For 8 films that contain palladium, we calculated the surface energy and mean nearest-neighbour distance with MACE-MPA-0, using MACE 0.3.16, and collect the results in the following table.

| crystal | crystal structure | film | surface energy (J/m²) | mean nearest-neighbour distance (Å) |
|---|---|---|---|---|
| In2Pd(010) | I4/mmm | 5.5 Å | 0.60 | 2.92 |
| ScInPdPt(110) | F-43m | 4.6 Å | 0.99 | 2.70 |
| Pd4Mo(10-11) | R-3m | 4.7 Å | 1.64 | 2.63 |
| NiPdPt2(110) | Pmmm | 4.5 Å | 1.52 | 2.63 |
| MnZnPd4(010) | P2_1/m | 8.3 Å | 1.44 | 2.60 |
| AlNiPdBi(100) | Pmn2_1 | 12.5 Å | 0.94 | 2.53 |
| PdSi(001) | P4/nmm | 20.1 Å | 1.21 | 2.46 |
| MnFePdSi(110) | F-43m | 4.1 Å | 1.32 | 2.42 |

No clear trend links the mean nearest-neighbour distance to the surface energy in this table.